## Volume per atom and elastic constant C33 calculated for crystals that contain nitrogen

The table below gives the volume per atom and elastic constant C33 of 14 crystals that contain nitrogen. All values were obtained from PET-OMAD-S calculations carried out in UPET.

| crystal | volume per atom (Å³) | C33 (GPa) |
|---|---|---|
| ZrHfAlN3 (I4mm) | 10.7 | 465 |
| NbW2CN2 (P-6m2) | 10.4 | 708 |
| Ge3N4 (P31c) | 12.4 | 315 |
| InAg2IN2 (I-4m2) | 17.1 | 128 |
| ScAlN2 (P3m1) | 12.3 | 204 |
| ZrTa3Nb4N8 (P3m1) | 10.6 | 513 |
| HfMo3N4 (P-3m1) | 10.2 | 658 |
| TiRuCN (R3m) | 9.8 | 358 |
| ScAlN2 (P-4m2) | 12.3 | 226 |
| Ga7AsN6 (R3m) | 12.6 | 253 |
| Y4AlGaN6 (P-3m1) | 12.4 | 334 |
| ZrCu2N2 (P-3m1) | 10.8 | 158 |
| Ga3InSb3N (R3m) | 24.5 | 94 |
| Ta3VC2N2 (P3m1) | 10.4 | 671 |

Broadly speaking, the elastic constant C33 and the volume per atom move in opposite directions: where the former is higher, the latter is usually smaller. This tendency is not without exceptions. Ge3N4 has a higher elastic constant C33 than ZrCu2N2 (315 GPa against 158 GPa), yet its volume per atom is larger (12.4 Å³ against 10.8 Å³). NbW2CN2 also departs from the trend when compared with TiRuCN, as it combines a higher elastic constant C33 (708 GPa versus 358 GPa) with a larger volume per atom (10.4 Å³ versus 9.8 Å³). Crystals that contain gallium, of which there are 3, show a mean volume per atom of 16.5 Å³, against 11.5 Å³ for the rest of the table. The largest volume per atom in the table is that of Ga3InSb3N (24.5 Å³), and the smallest is that of TiRuCN (9.8 Å³).